For 15 crystals that contain oxygen, the table gives the longitudinal speed of sound, Poisson's ratio, shear modulus and transverse speed of sound as MACE-MPA-0 calculations in MACE yield them.

| crystal | longitudinal speed of sound (km/s) | Poisson's ratio | shear modulus (GPa) | transverse speed of sound (km/s) |
|---|---|---|---|---|
| Be3B2O6 (P4_2/mnm) | 10.4 | 0.264 | 108 | 5.91 |
| ZnAl3GaCdO8 (R3m) | 7.2 | 0.314 | 72 | 3.74 |
| TaAlO4 (I-4m2) | 6.5 | 0.319 | 72 | 3.37 |
| AlGaCu2O4 (P2/m) | 6.5 | 0.313 | 63 | 3.39 |
| CdGeO3 (R-3c) | 6.3 | 0.306 | 79 | 3.31 |
| TiSn3O8 (C222) | 6.2 | 0.343 | 50 | 3.02 |
| WSnO5 (Pmn2_1) | 6.1 | 0.330 | 60 | 3.09 |
| MgTiTa2O8 (P2) | 6.1 | 0.295 | 74 | 3.30 |
| NiCu5O8 (R-3m) | 5.9 | 0.388 | 38 | 2.54 |
| ScIn3O6 (Cm) | 5.5 | 0.370 | 38 | 2.49 |
| Li6BiSbO8 (P2) | 5.4 | 0.258 | 48 | 3.10 |
| Y2Ti4AgAuO12 (Pm) | 5.3 | 0.387 | 31 | 2.29 |
| ScRuBi2O6 (P4/mmm) | 5.3 | 0.346 | 55 | 2.57 |
| HfTiPb2O6 (Imm2) | 4.5 | 0.312 | 50 | 2.37 |
| LuTaPb2O6 (R3) | 4.1 | 0.353 | 36 | 1.97 |

As a rule, the crystals with the higher longitudinal speed of sound also show the higher transverse speed of sound. One exception involves TiSn3O8 and Li6BiSbO8. Although TiSn3O8 has the higher longitudinal speed of sound, with 6.2 km/s against 5.4 km/s, its transverse speed of sound of 3.02 km/s is lower than that of Li6BiSbO8, 3.10 km/s. Be3B2O6 has the highest transverse speed of sound in the table, 5.91 km/s, and LuTaPb2O6 the lowest, 1.97 km/s.